## Calculated formation energy, density and volume per atom for crystals that contain rubidium

Here are 13 crystals that contain rubidium. For each I give the formation energy, density and volume per atom as I calculated them at the PBEsol level with ABINIT 10.8.3.

| crystal | structure | formation energy (eV/atom) | density (g/cm³) | volume per atom (Å³) |
|---|---|---|---|---|
| RbAu3PBr | P3m1 | −0.2786 | 7.68 | 28.37 |
| RbNaTa2O6 | Amm2 | −2.6940 | 7.47 | 12.59 |
| RbAu3PI | P3m1 | −0.2550 | 7.38 | 31.27 |
| CsRbO | half-Heusler | −0.9779 | 4.79 | 27.08 |
| CsRb3Se6 | Cm | −0.8009 | 4.30 | 33.35 |
| Rb2LiRhBr6 | P-3m1 | −1.3474 | 4.29 | 29.40 |
| Rb2LiRhF6 | P-3m1 | −2.3829 | 4.24 | 15.45 |
| Rb2SeBr6 | Fm-3m | −1.0923 | 4.21 | 31.93 |
| Rb2Li2Br2O | I4/mmm | −1.5720 | 3.64 | 23.52 |
| RbLiBrCl | R3m | −1.7652 | 3.22 | 26.77 |
| Rb2SnCl6 | Fm-3m | −1.5632 | 3.20 | 28.99 |
| RbNa3Li4O4 | Pm | −1.4405 | 2.78 | 12.26 |
| RbNaLi2O2 | Pmn2_1 | −1.4140 | 2.72 | 15.70 |

There is a loose tendency for crystals with a larger volume per atom to have a higher formation energy too. One case that goes against this is Rb2SeBr6 and RbAu3PBr: Rb2SeBr6 has the larger volume per atom of the two (31.93 Å³ against 28.37 Å³), yet its formation energy of −1.0923 eV/atom is lower than the −0.2786 eV/atom of RbAu3PBr.

I averaged the formation energy separately: −1.8495 eV/atom for the 3 crystals that contain sodium, and −1.2035 eV/atom for the rest. The formation energy ranges from −2.6940 eV/atom for RbNaTa2O6 up to −0.2550 eV/atom for RbAu3PI.